# Crystals of space group Cm, calculated density, mean nearest-neighbour distance and formation energy

The table lists the density, mean nearest-neighbour distance and formation energy of 7 crystals of space group Cm, calculated with PBEsol in VASP. Unlike the other columns, the mean atomic mass comes from the formula alone.

```
crystal     density (g/cm³)  mean atomic mass (u)  mean nearest-neighbour distance (Å)  formation energy (eV/atom)
Si9SnC2                3.19                    33                                2.086                        0.23
Si2Sn                  3.98                    58                                2.431                        0.12
Si11Sn                 2.81                    36                                2.365                        0.06
In4BrN3Cl2             5.08                    65                                2.224                       −0.14
Ni8Si7Ge               6.40                    46                                2.272                       −0.56
Zr3NbW2N6             10.13                    68                                2.195                       −1.12
Mg2ZnCd3O6             5.44                    46                                2.026                       −1.65
```

Where the formation energy is higher, the density is mostly lower. The tendency fails for Si9SnC2 compared with Si11Sn: formation energy 0.23 eV/atom against 0.06 eV/atom, yet density 3.19 g/cm³ against 2.81 g/cm³, so its density is higher despite its higher formation energy.

The density ranges from 2.81 g/cm³ for Si11Sn to 10.13 g/cm³ for Zr3NbW2N6. Mean density: 3.33 g/cm³ for the 3 crystals that contain tin, 6.76 g/cm³ for the rest.